In the following table, 14 crystals of space group P3m1 are compared by their elastic constant C33, Young's modulus and volume per atom, each value calculated with PET-OMat-S in UPET 0.3.1.

```
crystal	C33 (GPa)	Young's modulus (GPa)	volume per atom (Å³)
In2Cu2Bi	73.04	29.7	21.846
Zn5Hg3Te8	76.12	45.6	32.215
Mg3Zn2CdSe6	83.63	48.2	26.317
Zn8Te3SeS4	108.16	64.8	24.036
AlGaIn2As4	113.25	75.2	26.606
AlInAsP	130.12	83.3	24.923
Mo3GeSnC3	183.31	77.4	15.716
Si4GeC	228.62	139.9	17.293
Al6Ni2CuPt	274.03	187.1	14.768
In4B4AsP3N4	317.42	175.9	14.396
Ta3NbCo8	352.61	255.5	12.646
Al3CoRh4	363.72	227.1	13.764
ZrSi7C8	474.56	324.2	11.195
Ta2Mo3CN4	697.67	471.6	10.556
```

The elastic constant C33 spans from 73.04 GPa for In2Cu2Bi up to 697.67 GPa for Ta2Mo3CN4. In most cases, a crystal with a higher elastic constant C33 also has a higher Young's modulus. Compared with AlInAsP, Mo3GeSnC3 has the higher elastic constant C33 (183.31 GPa against 130.12 GPa). Even so, its Young's modulus is lower: 77.4 GPa against 83.3 GPa. The 4 crystals that contain carbon have a mean elastic constant C33 of 396.04 GPa, the others one of 189.21 GPa.